# Table of Fermi velocities for a set of crystals of two elements

For this screening we calculated the Fermi velocities of 11 crystals of two elements using AM05 as implemented in Quantum ESPRESSO, and the results are collected in the table. All calculations start from structures relaxed earlier with PBE. One column, the mean atomic mass, is simply worked out from the formula rather than calculated.

```json
[
  {"crystal": "MnB2", "structure": "P6/mmm", "mean atomic mass (u)": 25.52, "mean Fermi velocity (×10⁵ m/s)": 4.5},
  {"crystal": "NbN", "structure": "NiAs type", "mean atomic mass (u)": 53.46, "mean Fermi velocity (×10⁵ m/s)": 4.5},
  {"crystal": "MgCu3", "structure": "Cmmm", "mean atomic mass (u)": 53.74, "mean Fermi velocity (×10⁵ m/s)": 9.2},
  {"crystal": "FeNi", "structure": "CsCl type", "mean atomic mass (u)": 57.27, "mean Fermi velocity (×10⁵ m/s)": 2.3},
  {"crystal": "FeNi", "structure": "R-3m", "mean atomic mass (u)": 57.27, "mean Fermi velocity (×10⁵ m/s)": 3.6},
  {"crystal": "FeCo", "structure": "CsCl type", "mean atomic mass (u)": 57.39, "mean Fermi velocity (×10⁵ m/s)": 3.2},
  {"crystal": "Co3Pd", "structure": "R-3m", "mean atomic mass (u)": 70.80, "mean Fermi velocity (×10⁵ m/s)": 2.9},
  {"crystal": "NiSb", "structure": "NiAs type", "mean atomic mass (u)": 90.23, "mean Fermi velocity (×10⁵ m/s)": 5.9},
  {"crystal": "MnTe", "structure": "NiAs type", "mean atomic mass (u)": 91.27, "mean Fermi velocity (×10⁵ m/s)": 3.0},
  {"crystal": "WN", "structure": "WC type", "mean atomic mass (u)": 98.92, "mean Fermi velocity (×10⁵ m/s)": 7.0},
  {"crystal": "Ag3Pd", "structure": "Cu3Au type", "mean atomic mass (u)": 107.51, "mean Fermi velocity (×10⁵ m/s)": 8.8}
]
```

Across this set, knowing the Fermi velocity of a crystal says little about its mean atomic mass.